Below are 9 crystals that contain antimony. For each one, the table gives mean nearest-neighbour distance, bulk modulus and estimated Vickers hardness. The values come from MACE-MPA-0+D3(BJ) calculations in MACE.

```
crystal	mean nearest-neighbour distance (Å)	bulk modulus (GPa)	estimated Vickers hardness (GPa)
GaIn3Sb4 (P-43m)	2.727	47.25	2.8
GaInSb2 (R3m)	2.699	48.22	3.1
AlGaIn2Sb3As (Pmm2)	2.617	52.50	3.2
Al3In3Sb5As (Pmm2)	2.661	53.78	3.2
GaAlSb2 (Cm)	2.650	57.84	3.9
In5SbAs2P2 (Imm2)	2.607	58.41	3.2
Al6Sb5P (Cm)	2.526	63.22	4.1
Al2Ga5InSb2P6 (Pm)	2.401	71.81	4.3
Al3Ga3SbAs5 (Cm)	2.465	74.68	4.9
```

Crystals with a larger mean nearest-neighbour distance mostly have a lower bulk modulus. Al3In3Sb5As and AlGaIn2Sb3As are one exception. The mean nearest-neighbour distance of Al3In3Sb5As is larger (2.661 Å against 2.617 Å). But its bulk modulus is higher (53.78 GPa against 52.50 GPa). The mean nearest-neighbour distance ranges from 2.401 Å for Al2Ga5InSb2P6 to 2.727 Å for GaIn3Sb4.

Calculations of this kind leave one question open: can all these crystals be made? Some exist only on paper.